A table of crystals of three elements with their mean nearest-neighbour distance, elastic constant C13 and elastic constant C33

The table below lists the mean nearest-neighbour distance, elastic constant C13 and elastic constant C33 of 10 crystals of three elements, as calculated with SevenNet-0 in SevenNet.

| crystal | structure | mean nearest-neighbour distance (Å) | C13 (GPa) | C33 (GPa) |
|---|---|---|---|---|
| La2PN | P4/nmm | 2.5271 | 50.0 | 137.02 |
| Rb2ClF | P4/mbm | 2.9173 | 4.5 | 44.07 |
| CdSiAs2 | I-42d | 2.4733 | 48.5 | 66.94 |
| PdIrGe | P4/nmm | 2.4315 | 144.2 | 289.08 |
| ScIrSi3 | I4mm | 2.4634 | 138.9 | 242.23 |
| Al2AsP | P-4m2 | 2.4099 | 66.4 | 124.09 |
| HfTi2N3 | P-3m1 | 2.1680 | 225.2 | 369.39 |
| In7Ni4Sb | R3m | 2.6616 | 64.9 | 100.25 |
| SnPb6Te7 | R-3 | 3.2527 | 30.2 | 54.71 |
| Lu3Sc5Te | P-62m | 3.1097 | 46.5 | 76.31 |

In most cases, the crystals whose elastic constant C13 is higher are also those whose elastic constant C33 is higher. One exception is CdSiAs2. Its elastic constant C13 of 48.5 GPa exceeds the 46.5 GPa of Lu3Sc5Te, while its elastic constant C33, at 66.94 GPa, is lower than that of Lu3Sc5Te, at 76.31 GPa. Of the crystals in the table, HfTi2N3 has the highest elastic constant C33, at 369.39 GPa, and Rb2ClF the lowest, at 44.07 GPa.